## The density, mean nearest-neighbour distance, formation energy and lattice parameter c of crystals of space group I2_12_12_1 that contain oxygen, as calculated

All values in the table come from MACE-MPA-0 calculations in MACE, and they cover the density, mean nearest-neighbour distance, formation energy and lattice parameter c of 6 crystals of space group I2_12_12_1 that contain oxygen.

| crystal | density (g/cm³) | mean nearest-neighbour distance (Å) | formation energy (eV/atom) | c (Å) |
|---|---|---|---|---|
| MgZnSiO4 | 3.65 | 1.7512 | -2.550 | 7.17 |
| MgZnGeO4 | 4.25 | 1.8411 | -2.076 | 7.26 |
| ZnCdSeO | 5.82 | 2.2010 | -0.953 | 10.92 |
| InAgSeO | 6.10 | 2.3190 | -0.658 | 10.77 |
| LaTiNO2 | 6.17 | 2.0894 | -2.830 | 7.87 |
| Hf3SnO8 | 7.61 | 2.0650 | -3.214 | 11.35 |

Looking at density, Hf3SnO8 comes out highest at 7.61 g/cm³ and MgZnSiO4 lowest at 3.65 g/cm³. Crystals with a larger lattice parameter c mostly have a higher density as well, though not in every case. Against this, ZnCdSeO has a larger lattice parameter c than LaTiNO2 (10.92 Å against 7.87 Å), while its density is lower: 5.82 g/cm³ against 6.17 g/cm³.